Using r2SCAN as implemented in the unnamed code, the volume per atom, band gap and formation energy were calculated for 21 crystals that contain gallium. The results are shown below. Keep in mind that the mean atomic mass needs no calculation of this kind, since the formula alone fixes it.

| crystal | structure | volume per atom (Å³) | band gap (eV) | mean atomic mass (u) | formation energy (eV/atom) |
|---|---|---|---|---|---|
| LuGaO3 | R3 | 11.88 | 3.7 | 58.54 | -2.803 |
| GaAlN2 | R-3m | 8.81 | 3.1 | 31.18 | -0.795 |
| Al3Ga2InN6 | Pm | 11.51 | 2.3 | 34.94 | -0.991 |
| ZnGa2GeN4 | I-42m | 11.34 | 2.1 | 41.69 | -0.488 |
| Al3GaHg2Se4 | Cm | 27.96 | 1.7 | 86.77 | -0.614 |
| Al3GaCd4As4S4 | R3m | 23.87 | 1.6 | 64.26 | -0.731 |
| AlGaIn2S6 | R3 | 19.92 | 1.5 | 51.87 | -0.846 |
| GaIn3P4 | Pmm2 | 24.29 | 1.2 | 67.26 | -0.396 |
| GaAlSb2 | Pmn2_1 | 29.15 | 0.8 | 85.06 | -0.239 |
| Ga4SbP3 | P-43m | 22.23 | 0.7 | 61.70 | -0.387 |
| Ga7InAs8 | Pm | 23.41 | 0.7 | 75.14 | -0.433 |
| Sr4Al3GaSi4H4 | P3m1 | 19.04 | 0.7 | 38.60 | -0.523 |
| Al4GaIn5Sb8As2 | C2 | 30.69 | 0.6 | 93.78 | -0.269 |
| Al5GaIn2Sb4As4 | P1 | 28.02 | 0.4 | 76.31 | -0.187 |
| GaB5Sb6 | Cm | 19.65 | 0.4 | 71.19 | 0.320 |
| GaB2Sb2As | P3m1 | 19.84 | 0.0 | 68.30 | 0.279 |
| AlGaSbN | Pmm2 | 18.52 | 0.0 | 58.12 | -0.187 |
| Al4GaCu5 | P4/mmm | 13.10 | 0.0 | 49.54 | -0.128 |
| GaPb3 | Fm-3m | 28.52 | 0.0 | 172.83 | 0.131 |
| Na2Ga | I4/mcm | 26.95 | 0.0 | 38.57 | -0.053 |
| Ti2AlGa | Pmmm | 15.73 | 0.0 | 48.11 | -0.496 |

As a rule, the mean atomic mass and the volume per atom rise together here, although the rule need not hold for every pair. A case that runs against it is LuGaO3, whose mean atomic mass of 58.54 u exceeds the 38.57 u of Na2Ga, while its volume per atom of 11.88 Å³ is smaller than the value for Na2Ga, 26.95 Å³. The largest volume per atom in the table is that of Al4GaIn5Sb8As2, at 30.69 Å³. At the other end stands GaAlN2, with 8.81 Å³.